**Mean nearest-neighbour distance and energy above the bulk for sheets that contain sulfur**

Calculations with MACE-MPA-0+D3(BJ) in MACE provided the mean nearest-neighbour distance and energy above the bulk for the 7 sheets that contain sulfur in the following table.

```
crystal,form,mean nearest-neighbour distance (Å),energy above the bulk (J/m²)
HfSnSe2S2,2 layers,2.601,0.42
Hf4Se3S5,2 layers,2.560,0.43
Sb4Te3S3,3 layers,2.799,0.44
Hf2Se3S,2 layers,2.598,0.47
PtSnS4,2 layers,2.435,0.49
Mo4Te2SeS5,single layer,2.472,0.51
MoTeS,single layer,2.508,0.52
```

For energy above the bulk, the extremes are MoTeS with 0.52 J/m² and HfSnSe2S2 with 0.42 J/m². In general, a larger mean nearest-neighbour distance goes with a lower energy above the bulk in this table, though not in every case. For MoTeS and PtSnS4, the tendency is reversed. Although MoTeS has the larger mean nearest-neighbour distance (2.508 Å against 2.435 Å), its energy above the bulk of 0.52 J/m² is higher than that of PtSnS4, 0.49 J/m². A mean energy above the bulk of 0.44 J/m² holds for the 3 crystals that contain hafnium, against 0.49 J/m² for all others.